This table collects calculated values of mean nearest-neighbour distance, electron affinity and band gap for 7 films that contain phosphorus. The calculations used PBE as implemented in SIESTA 5.4.2.

```
crystal         crystal structure                    film  mean nearest-neighbour distance (Å)  electron affinity (eV)  band gap (eV)
ZnSiP2(11-20)                 R3m                   3.8 Å                               2.2319                    4.18            1.5
Ga2SbP(11-20)                   –  8 Å, Sb at the surface                               2.4493                    3.72            0.8
InP(110)              zinc blende                   6.3 Å                               2.5801                    4.32            0.8
SrCaPBr(110)               P4/mmm                   9.2 Å                               2.9611                    2.07            0.8
InBP2(11-20)                 P3m1                   7.2 Å                               2.1213                    4.09            0.6
AlGaSbP(11-20)               P3m1                   6.2 Å                               2.4541                    4.36            0.6
ZnSnSbP(110)                    –   9 Å, P at the surface                               2.5493                    4.46            0.3
```

The mean nearest-neighbour distance is largest for SrCaPBr(110) (2.9611 Å). It is smallest for InBP2(11-20) (2.1213 Å). The electron affinity does not follow the mean nearest-neighbour distance in any evident way.